# Calculated substitution energy and change in volume per atom for silicon-doped crystals

Using MACE with MACE-MPA-0, we calculated the substitution energy and change in volume per atom of 8 silicon-doped crystals. The table summarises these values.

| crystal | crystal structure | defect | substitution energy (eV) | change in volume (%) |
|---|---|---|---|---|
| InAlN2 | R3m | Si-doped, cell of 28 atoms | -3.66 | -3.68 |
| Be2AlGaIr4 | R-3m | Si-doped, cell of 32 atoms | 0.03 | -0.51 |
| AlCuTeS | I2_12_12_1 | Si-doped, cell of 32 atoms | 1.71 | -0.55 |
| AlGaIn2O6 | P-6m2 | Si-doped, cell of 30 atoms | -1.55 | -3.75 |
| Sc3InN4 | P4/mmm | Si-doped, cell of 32 atoms | -1.26 | -2.55 |
| Cu2ZnSnSe4 | I-42m | Si-doped, cell of 32 atoms | 0.06 | -2.15 |
| Al3BN4 | Cmc2_1 | Si-doped, cell of 64 atoms | -0.99 | 1.24 |
| La2O3 | P-3m1 | Si-doped, cell of 30 atoms | 7.59 | 4.56 |

The largest change in volume per atom in the table belongs to Si-doped La2O3 (4.56 %). The smallest change in volume per atom belongs to Si-doped AlGaIn2O6 (-3.75 %). There is a general tendency for the substitution energy to be higher in crystals whose change in volume per atom is larger. An exception appears with Si-doped Al3BN4 and Si-doped AlCuTeS. The substitution energy of Si-doped Al3BN4 is lower (-0.99 eV, against 1.71 eV for Si-doped AlCuTeS), even though Si-doped Al3BN4 has the larger change in volume per atom (1.24 %, against -0.55 %). For the 3 crystals that contain indium, the mean change in volume per atom comes to -3.33 %. The remaining crystals average 0.52 %. The defects are neutral, and their energies refer to atoms exchanged with the pure elements.